**A comparison of densities of states near the Fermi level in crystals of two elements**

Calculations with LDA in SIESTA provided the densities of states near the Fermi level of 8 crystals of two elements, which are presented in the following table. The geometries were taken from an earlier relaxation with PBEsol. It should be added that the mean atomic mass follows from the formula alone and is not an outcome of the calculations.

```
crystal  structure  mean atomic mass (u)  DOS within 0.2 eV of the Fermi level (states/eV per atom)
Li3Ga2        R-3m                  32.1                                                       0.18
ZrB2        P6/mmm                  37.6                                                       0.10
Ni3C          R-3c                  47.0                                                       0.65
TiCu       WC type                  55.7                                                       1.07
Zr3Au        Pm-3n                 117.7                                                       1.09
Ge3C        P6_3mc                  57.5                                                       0.17
RhO2        rutile                  45.0                                                       0.60
TiB2        P6/mmm                  23.2                                                       0.12
```

Crystals with a higher density of states near the Fermi level tend to have a higher mean atomic mass as well, although the trend is not without exceptions. An exception is Ni3C. Its density of states near the Fermi level (0.65 states/eV per atom) is higher than that of Ge3C (0.17 states/eV per atom), yet its mean atomic mass, 47.0 u, is lower than the 57.5 u of Ge3C. The highest density of states near the Fermi level in the table belongs to Zr3Au, with 1.09 states/eV per atom. At the other end of the range lies ZrB2, with 0.10 states/eV per atom. With density of states near the Fermi level values of 1.07 states/eV per atom and 1.09 states/eV per atom, TiCu and Zr3Au are almost indistinguishable in this respect, whereas their mean atomic mass values, 55.7 u and 117.7 u, are clearly distinct.